# Point defects in crystals that contain germanium compared by defect formation energy, outward shift of the neighbours and maximum shift of a host atom

Calculations with PET-OMAD-S, run in UPET 0.3.1, provide the defect formation energy, outward shift of the neighbours and maximum shift of a host atom of the 10 point defects in crystals that contain germanium in the table below.

| crystal | crystal structure | defect | defect formation energy (eV) | mean outward shift of neighbours (Å) | max. shift of a host atom (Å) |
|---|---|---|---|---|---|
| LaCuAuGe2 | I-4m2 | Cu vacancy, cell of 24 atoms | 0.37 | -0.04 | 0.0 |
| Pt2SiGe | Pmma | Ge vacancy, cell of 31 atoms | 1.18 | 0.01 | 0.1 |
| GeSe | R3m | Se-on-Ge antisite, cell of 32 atoms | 0.65 | 0.08 | 0.2 |
| Ge2BiSbTe5 | Cm | Sb-on-Bi antisite, cell of 36 atoms | 0.18 | -0.05 | 0.2 |
| WMoSi2Ge2 | P4mm | Ge vacancy (next to 1 Mo, 5 Si and 4 W), cell of 23 atoms | 1.92 | -0.05 | 0.2 |
| Si5GeC6 | P3m1 | C-on-Ge antisite, cell of 48 atoms | 2.05 | -0.27 | 0.3 |
| SiGe | P3m1 | Ge vacancy (next to 4 Ge), cell of 53 atoms | 1.98 | -0.44 | 0.5 |
| SiGe2Pb | Cm | Ge vacancy (site 3 of 4), cell of 31 atoms | 1.24 | -0.38 | 0.6 |
| Ge2Sn3C | P3m1 | Sn vacancy (next to 1 C), cell of 23 atoms | 1.97 | 0.03 | 0.7 |
| Si2Ge | P3m1 | Si vacancy (site 3 of 8), cell of 35 atoms | 2.64 | -0.42 | 0.8 |

Crystals with a larger maximum shift of a host atom mostly have a higher defect formation energy as well. The Sb-on-Bi antisite in Ge2BiSbTe5 runs against this tendency: its maximum shift of a host atom is larger than that of the Ge vacancy in Pt2SiGe (0.2 Å against 0.1 Å), yet its defect formation energy is lower (0.18 eV against 1.18 eV). Another exception comes from the Ge vacancy in SiGe2Pb and the C-on-Ge antisite in Si5GeC6. The maximum shift of a host atom of the Ge vacancy in SiGe2Pb is larger (0.6 Å versus 0.3 Å), yet the Ge vacancy in SiGe2Pb has a lower defect formation energy than the C-on-Ge antisite in Si5GeC6, with 1.24 eV compared with 2.05 eV. The calculations treat the defects as neutral and take the pure elements as the source and sink of exchanged atoms.